# Crystals with the half-Heusler structure that contain silicon: lattice parameter a, formation energy and density

The table below lists the lattice parameter a, formation energy and density of 6 crystals with the half-Heusler structure that contain silicon, which we calculate with rSCAN in VASP 6.6.1.

```
crystal  a (Å)  formation energy (eV/atom)  density (g/cm³)
HfPtSi   6.062                      -1.110           11.975
VCoSi    5.377                      -0.547            5.896
VRuSi    5.684                      -0.296            6.514
VPtSi    5.792                      -0.536            9.370
NiPtSi   5.501                      -0.607           11.250
VIrSi    5.715                      -0.732            9.654
```

- The density is highest for HfPtSi, at 11.975 g/cm³, and lowest for VCoSi, at 5.896 g/cm³.
- Crystals with a higher density tend to have a lower formation energy, though the relation is not strict.
- The tendency does not hold for VRuSi and VCoSi. With 6.514 g/cm³ against 5.896 g/cm³, VRuSi has the higher density, yet its formation energy is higher: -0.296 eV/atom against -0.547 eV/atom.
- The 3 crystals that contain platinum have a mean density of 10.865 g/cm³, the others a mean of 7.355 g/cm³.